The following table covers 21 crystals that contain copper. It shows their calculated elastic constant C11, elastic constant C12 and volume per atom, obtained with PET-OMAD-S in UPET 0.3.1. One column needs no calculation at all. The mean atomic mass comes straight from the chemical formula.

| crystal | structure | C11 (GPa) | mean atomic mass (u) | C12 (GPa) | volume per atom (Å³) |
|---|---|---|---|---|---|
| Li6ZnCu | P-6m2 | 38.2 | 21.32 | 19.5 | 15.6 |
| Na4MgCu | I422 | 19.1 | 29.97 | 13.3 | 27.6 |
| BeCu | CsCl type | 173.9 | 36.28 | 119.2 | 9.5 |
| RbTiCuN2 | P-4m2 | 182.0 | 44.98 | 88.3 | 16.3 |
| Na2LiCuSe2 | P-6m2 | 97.6 | 45.73 | 38.5 | 19.7 |
| VCu3S4 | I-42m | 112.6 | 46.23 | 86.3 | 17.2 |
| MgCu2SeS2 | P3m1 | 95.1 | 49.08 | 65.2 | 19.4 |
| ScAlCu2 | Heusler | 142.0 | 49.76 | 89.7 | 14.4 |
| Cs2AlCuCl6 | P-3m1 | 26.4 | 56.90 | 11.3 | 26.1 |
| Al4CuAu | I422 | 156.3 | 61.41 | 82.5 | 15.9 |
| NbAlCu2 | Heusler | 157.2 | 61.75 | 141.8 | 13.8 |
| Al3Cu2Ir | P4/mmm | 170.7 | 66.71 | 144.2 | 13.1 |
| Ba2CuClO2 | R-3m | 69.3 | 67.61 | 38.8 | 24.5 |
| AlCuAg2 | P4/mmm | 144.6 | 76.57 | 109.2 | 14.8 |
| LiCu2AgTe2 | P-3m1 | 99.8 | 82.85 | 42.0 | 18.8 |
| ZrInCu2 | Heusler | 157.1 | 83.28 | 101.0 | 15.9 |
| In3Cu2 | P-3m1 | 84.8 | 94.31 | 72.8 | 18.9 |
| InCuAg2 | P-6m2 | 129.8 | 98.53 | 82.9 | 17.0 |
| Hf3Ga2Cu4 | P-62m | 201.4 | 103.23 | 84.4 | 15.3 |
| InCuTe2 | P3m1 | 66.2 | 108.39 | 43.1 | 29.6 |
| InCuAu | half-Heusler | 85.5 | 125.11 | 95.6 | 19.6 |

Of all the crystals here, Al3Cu2Ir has the highest elastic constant C12, with 144.2 GPa. The lowest elastic constant C12 is found for Cs2AlCuCl6, with 11.3 GPa. Compare the columns for elastic constant C12 and elastic constant C11. Where the elastic constant C12 is higher, the elastic constant C11 is mostly higher too. The tendency does not hold everywhere. Take AlCuAg2 and Hf3Ga2Cu4. The elastic constant C12 of AlCuAg2 is 109.2 GPa and that of Hf3Ga2Cu4 is 84.4 GPa, so AlCuAg2 has the higher elastic constant C12. Even so, the elastic constant C11 of AlCuAg2 is lower than that of Hf3Ga2Cu4, 144.6 GPa compared with 201.4 GPa. InCuAu and Al4CuAu also go against the tendency. With 95.6 GPa, the elastic constant C12 of InCuAu is higher than the 82.5 GPa of Al4CuAu. Its elastic constant C11, however, is lower, at 85.5 GPa compared with 156.3 GPa.